### Crystals of space group P-62m: maximum zone-centre phonon frequency without LO shift, density, elastic constant C13 and elastic constant C11

We calculated maximum zone-centre phonon frequency without LO shift, density, elastic constant C13 and elastic constant C11 for 12 crystals of space group P-62m. The runs used PBE in VASP. Results are in the table.

```
crystal     max. phonon at Γ, no LO shift (cm⁻¹)  density (g/cm³)  C13 (GPa)  C11 (GPa)
Ta2WN3                                     649.3            14.28        197      465.3
PdPtSi                                     370.9            12.41        165      266.9
ZrTa2N3                                    699.8            11.48        137      483.0
ZrRuC                                      407.4             8.87        180      405.1
Zn5TeC2                                    769.0             5.81         29      102.3
BaLiBi                                     234.1             5.69         18       38.3
MgAgP                                      287.3             5.10         46      129.2
Lu3CuTe2S3                                 350.5             4.75         24       57.4
Mg4PI5                                     374.3             3.53         11       28.9
Mg4PBr5                                    370.1             3.01         13       37.7
Mg4PCl5                                    367.7             2.02         14       45.7
NaS                                        458.6             2.00         11       50.3
```

In most cases, a higher elastic constant C13 goes with a higher elastic constant C11. An exception: ZrRuC has a higher elastic constant C13 than ZrTa2N3 (180 GPa, 137 GPa), but a lower elastic constant C11 (405.1 GPa, 483.0 GPa). The elastic constant C11 ranges from 28.9 GPa for Mg4PI5 to 483.0 GPa for ZrTa2N3. Moving down the group in Mg4PCl5 45.7 GPa, Mg4PBr5 37.7 GPa, Mg4PI5 28.9 GPa, the elastic constant C11 decreases every time.

Expect slightly large volumes from PBE, and so slightly low densities.